Films with (110) faces: electron affinity and band gap

The table lists electron affinity and band gap for 9 films with (110) faces. All values were calculated with revPBE in SIESTA 5.4.2. Structure relaxation was done in a separate step with PBEsol.

```
crystal        crystal structure                   film  electron affinity (eV)  band gap (eV)
ScInN2(110)               P4/mmm                  9.1 Å                     3.3            0.2
InSb(110)            zinc blende                  6.9 Å                     4.1            0.2
ScN(110)               rock salt                  9.5 Å                     2.4            0.4
InAs(110)            zinc blende                 12.9 Å                     3.9            0.8
CdGeP2(110)                I-42d                 10.1 Å                     4.2            1.0
GaP(110)             zinc blende                  7.7 Å                     3.9            1.3
BN(110)                        –  8 Å, B at the surface                     4.0            2.5
HfSiO4(110)             I4_1/amd                  4.7 Å                     3.4            4.2
Lu2Si2O7(110)               C2/m                 10.6 Å                     1.9            4.4
```

The electron affinity ranges from 1.9 eV for Lu2Si2O7(110) to 4.2 eV for CdGeP2(110). In this table, the band gap and the electron affinity show no clear relation.